Calculations with PBE in GPAW provide the effective hole mass, band gap and effective electron mass of the 19 crystals of four elements gathered in the table below. It should be said that the structures were not relaxed in these calculations but had been relaxed beforehand with PBEsol. Unlike the other columns, the mean atomic mass requires no calculation of this kind, since it is fixed by the formula alone.

```
crystal,structure,hole mass (mₑ),mean atomic mass (u),band gap (eV),electron mass (mₑ)
Rb2Sn2BrCl5,Cmmm,0.08,66.6,0.664,0.206
ZnCd3HgSe5,Cm,0.11,99.8,0.317,0.040
Al3InSbAs3,Cm,0.16,67.8,0.676,0.093
MgZnHgTe3,C222,0.19,112.2,0.798,0.077
MnCdSeS,Cm,0.21,69.6,0.311,0.073
AlGa2InP4,Amm2,0.24,50.6,1.178,0.251
Al7GaAs6P2,Imm2,0.25,48.1,1.256,0.207
YSc2Al3N6,C2/m,0.30,28.7,0.727,0.249
MgMnCd2S4,Pm,0.53,54.0,0.975,0.163
LaLuAl2O6,Fm-3m,0.79,46.4,3.314,0.493
LaYAl2O6,P4/mmm,0.82,37.8,3.188,0.510
LuYAl2O6,R32,0.91,41.4,5.388,1.470
LaYH6O6,P-6,1.03,23.6,3.928,0.567
LuYH6O6,P-6,1.04,26.1,3.945,0.525
LuScGa2O6,P-3m1,1.19,45.5,2.637,0.349
Al2TlAgF8,I4/mmm,1.22,43.2,3.045,1.527
Ba2ZrSnO6,P4/mmm,1.24,58.1,2.363,0.317
KMnAgS2,I-4m2,1.67,53.2,0.713,1.832
ScAl2GaN4,P-42m,2.56,28.1,3.040,0.312
```

The effective hole mass broadly follows the effective electron mass, so that crystals whose effective electron mass is larger tend to have an effective hole mass that is larger too. A departure from this tendency is seen for LuYAl2O6 and ScAl2GaN4. Of the two, LuYAl2O6 has the larger effective electron mass, 1.470 mₑ compared with 0.312 mₑ, whereas its effective hole mass, 0.91 mₑ, is smaller than the 2.56 mₑ of ScAl2GaN4. The comparison of Rb2Sn2BrCl5 with MnCdSeS also runs against the trend. With an effective electron mass of 0.206 mₑ, Rb2Sn2BrCl5 exceeds the 0.073 mₑ of MnCdSeS and thus has the larger effective electron mass, but its effective hole mass (0.08 mₑ) is smaller than the value of 0.21 mₑ obtained for MnCdSeS.